# Computed values for crystals of the CsCl type that contain arsenic: density and shortest interatomic distance

The table below gives the density and shortest interatomic distance of 6 crystals of the CsCl type that contain arsenic, calculated with PBEsol in the unnamed plane-wave code. The mean atomic mass requires no calculation, being determined by the formula.

<table>
<tr><th>crystal</th><th>density (g/cm³)</th><th>shortest distance (Å)</th><th>mean atomic mass (u)</th></tr>
<tr><td>FeAs</td><td>8.9</td><td>2.515</td><td>65.4</td></tr>
<tr><td>VAs</td><td>7.5</td><td>2.622</td><td>62.9</td></tr>
<tr><td>TiAs</td><td>6.5</td><td>2.729</td><td>61.4</td></tr>
<tr><td>TaAs</td><td>13.2</td><td>2.752</td><td>127.9</td></tr>
<tr><td>NbAs</td><td>8.7</td><td>2.754</td><td>83.9</td></tr>
<tr><td>TlAs</td><td>9.9</td><td>3.119</td><td>139.7</td></tr>
</table>

Crystals with a higher mean atomic mass tend to have a higher density as well. NbAs is an exception: its mean atomic mass is higher than that of FeAs (83.9 u against 65.4 u), yet its density is lower (8.7 g/cm³ against 8.9 g/cm³). The density of a crystal equals its mean atomic mass over its volume per atom. Taking the mass in u and the volume in Å³, the quotient multiplied by 1.6605 is the density in g/cm³. The highest density in the table belongs to TaAs, at 13.2 g/cm³, and the lowest to TiAs, at 6.5 g/cm³. Going down the group, the density increases steadily: VAs 7.5 g/cm³, NbAs 8.7 g/cm³, TaAs 13.2 g/cm³.